This table holds calculated values for 7 crystals of space group P3m1 that contain tellurium. It gives their density, formation energy, density of states at the Fermi level and lattice parameter a. rVV10 in the unnamed plane-wave code was used.

\begin{tabular}{lrrrr}
\hline
crystal & density (g/cm³) & formation energy (eV/atom) & DOS at the Fermi level (states/eV per atom) & a (Å) \\
\hline
ReWTe2S2 & 8.6 & -0.179 & 0.63 & 3.3725 \\
VWTe2S2 & 6.9 & -0.478 & 0.31 & 3.4140 \\
NbWTe2S2 & 7.1 & -0.541 & 0.86 & 3.4791 \\
ZrWTe2S2 & 6.7 & -0.687 & 0.43 & 3.5722 \\
ScGaGe2Te5 & 5.6 & -0.408 & 0.44 & 4.1660 \\
VGe2SbTe5 & 6.0 & -0.103 & 0.50 & 4.2289 \\
GaInGe2Te5 & 6.0 & -0.143 & 0.41 & 4.2697 \\
\hline
\end{tabular}

The density and the lattice parameter a tend to move in opposite directions. A higher density mostly goes with a smaller lattice parameter a. GaInGe2Te5 is an exception. Its density is higher than that of ScGaGe2Te5 (6.0 g/cm³ against 5.6 g/cm³). But its lattice parameter a is larger: 4.2697 Å against 4.1660 Å. Among the crystals, 4 contain sulfur. On average, their lattice parameter a is 3.4594 Å. The remaining crystals average 4.2215 Å.